### Calculated minimum optical phonon frequency, elastic constant C12 and elastic constant C33 of crystals that contain nickel

Using UPET 0.3.1 at the PET-OMat-S level, we obtain the minimum optical phonon frequency, elastic constant C12 and elastic constant C33 of 11 crystals that contain nickel, listed in the table.

```
crystal              min. optical phonon at Γ (cm⁻¹)  C12 (GPa)  C33 (GPa)
Ga2NiSe4 (I-42m)                                68.3      28.18       43.7
Sc3Al3Ga2Ni (P-62m)                            146.9      42.21      144.3
Fe2Ni5Pt (P4/mmm)                              120.7      83.13      198.6
Al3NiPt (P3m1)                                 142.1      97.01      287.9
TiNi6SiGe5 (P-6m2)                             -55.9     101.29      321.1
NiPdGe2 (Pmm2)                                  97.6     116.02      210.8
Zr2NiPd (P4/mmm)                                38.4     133.00      167.8
Ni2PdPt (P4mm)                                  99.3     135.60      223.9
MnFeNi3Pt3 (P-4m2)                              89.3     147.99      259.6
Mn2NiPdSb2 (P-62m)                             -27.1     210.20       96.7
Fe2Ni3 (I4/mmm)                                154.8     233.90      286.1
```

We find no clear connection between the minimum optical phonon frequency and the elastic constant C33 here. Fe2Ni3 has the highest minimum optical phonon frequency in the table (154.8 cm⁻¹), and TiNi6SiGe5 has the lowest minimum optical phonon frequency (-55.9 cm⁻¹).

We list imaginary phonon frequencies as negative numbers. Any negative entry therefore means that the structure is unstable in the given form.